### Volume per atom, bulk modulus and Poisson's ratio computed for crystals that contain niobium

This table holds volume per atom, bulk modulus and Poisson's ratio for 16 crystals that contain niobium, each obtained from PET-OMat-S calculations run in UPET.

```
crystal               volume per atom (Å³)  bulk modulus (GPa)  Poisson's ratio
Nb6AlIn (Pm-3)                       18.34              141.51           0.4364
Nb2NiPt (Pmm2)                       15.63              204.67           0.3535
Zr2HfNbW4Si8 (Pm)                    15.59              182.18           0.2896
Ti2NbMoSi4 (Pmm2)                    15.33              143.29           0.3381
Nb3Co2NiSi3 (P3m1)                   15.28              164.19           0.3367
TiNbAl3PtRu4 (Amm2)                  14.57              202.80           0.2958
NbFeP (half-Heusler)                 14.43              193.79           0.2785
TaNbN (P4/nmm)                       13.36              248.23           0.3518
Nb3CoNi4Si4 (Pm)                     13.07              195.48           0.3099
Ta3Nb3C5N (C2)                       12.21              262.40           0.2792
Zr4NbN5 (Immm)                       11.90              249.22           0.2935
Ta5NbC3N3 (Imm2)                     11.88              286.49           0.2641
ZrTaNb2N4 (P4mm)                     11.24              281.39           0.3357
Ta2NbW3C6 (Cm)                       11.07              322.68           0.2496
NbVCN (Pmm2)                         10.18              306.29           0.2487
Ti2NbN3 (I4/mmm)                     10.15              272.94           0.2888
```

The Poisson's ratio ranges from 0.2487 for NbVCN to 0.4364 for Nb6AlIn. A larger volume per atom tends to go with a higher Poisson's ratio in this set. NbFeP and ZrTaNb2N4 go against this: NbFeP has the larger volume per atom (14.43 Å³ against 11.24 Å³), yet its Poisson's ratio is lower, 0.2785 against 0.3357. Zr2HfNbW4Si8 is another exception. Its volume per atom is larger than that of TaNbN (15.59 Å³ against 13.36 Å³), yet its Poisson's ratio is lower than that of TaNbN (0.2896 against 0.3518). ZrTaNb2N4 and Ta2NbW3C6 have nearly the same volume per atom, 11.24 Å³ and 11.07 Å³, but clearly different Poisson's ratios, 0.3357 and 0.2496.